The table below lists the transverse speed of sound and refractive index at 589 nm of 10 crystals that contain arsenic, which we calculate with PBEsol in VASP.

| crystal | structure | transverse speed of sound (km/s) | refractive index at 589 nm |
|---|---|---|---|
| CaMg2AsN | P4/mmm | 4.33 | 3.8 |
| Al6As5N | P31m | 3.37 | 3.8 |
| CuAsN2 | I-42d | 3.31 | 3.1 |
| Ba2TaAsO6 | Fm-3m | 3.22 | 2.8 |
| MgAs2P2 | P2_1/c | 2.87 | 4.2 |
| MgSiAs2 | I-42d | 2.74 | 4.5 |
| MgAs3P | Pc | 2.59 | 4.3 |
| CdSiAs2 | I-42d | 2.52 | 4.7 |
| MgAs4 | P2_1/c | 2.39 | 4.3 |
| ScAg2AsS4 | P2/m | 2.12 | 4.6 |

The refractive index at 589 nm is highest for CdSiAs2, at 4.7, and lowest for Ba2TaAsO6, at 2.8. Crystals with a higher refractive index at 589 nm tend to have a lower transverse speed of sound, though the relation is not strict. CaMg2AsN and Ba2TaAsO6 go against this tendency: CaMg2AsN has the higher refractive index at 589 nm (3.8 against 2.8), yet its transverse speed of sound is higher (4.33 km/s against 3.22 km/s).